Values of band gap, effective electron mass and mean nearest-neighbour distance for crystals that contain aluminium

This table lists the band gap, effective electron mass and mean nearest-neighbour distance of 11 crystals that contain aluminium, calculated with r2SCAN in VASP. Unlike the other columns, the mean atomic mass is simply worked out from each formula.

\begin{tabular}{lrrrr}
\hline
crystal & band gap (eV) & mean atomic mass (u) & electron mass (mₑ) & mean nearest-neighbour distance (Å) \\
\hline
AlPO4 (P3\_121) & 6.550 & 20.33 & 0.51 & 1.560 \\
BaHfAl2O6 (I-42m) & 3.890 & 46.58 & 1.61 & 2.013 \\
LuAlO3 (R3c) & 6.048 & 49.99 & 0.41 & 1.938 \\
AlGaSe3 (C2/m) & 0.791 & 66.72 & 0.11 & 2.433 \\
LuAl3O6 (R3) & 5.890 & 35.19 & 0.42 & 1.898 \\
LaY2AlO6 (Cmc2\_1) & 5.023 & 43.97 & 0.57 & 2.001 \\
Al3B5N8 (Cm) & 3.837 & 15.44 & 0.40 & 1.639 \\
ScAl2GaN4 (Cm) & 3.539 & 28.08 & 0.30 & 1.919 \\
YAlO3 (P6\_3/mmc) & 4.367 & 32.78 & 0.41 & 1.930 \\
ScAlGa2N4 (Cmmm) & 0.878 & 33.43 & 0.22 & 2.082 \\
Al4Sb3P (P-43m) & 1.184 & 63.02 & 0.21 & 2.523 \\
\hline
\end{tabular}

On the whole, a larger band gap goes along with a larger effective electron mass in this table. LuAlO3 doesn't follow this tendency: its band gap is larger than that of BaHfAl2O6 (6.048 eV against 3.890 eV), yet its effective electron mass is smaller (0.41 mₑ against 1.61 mₑ). The effective electron mass ranges from 0.11 mₑ for AlGaSe3 up to 1.61 mₑ for BaHfAl2O6. Although the band gap of BaHfAl2O6 (3.890 eV) is close to that of Al3B5N8 (3.837 eV), the effective electron mass is quite different: 1.61 mₑ for BaHfAl2O6 and 0.40 mₑ for Al3B5N8.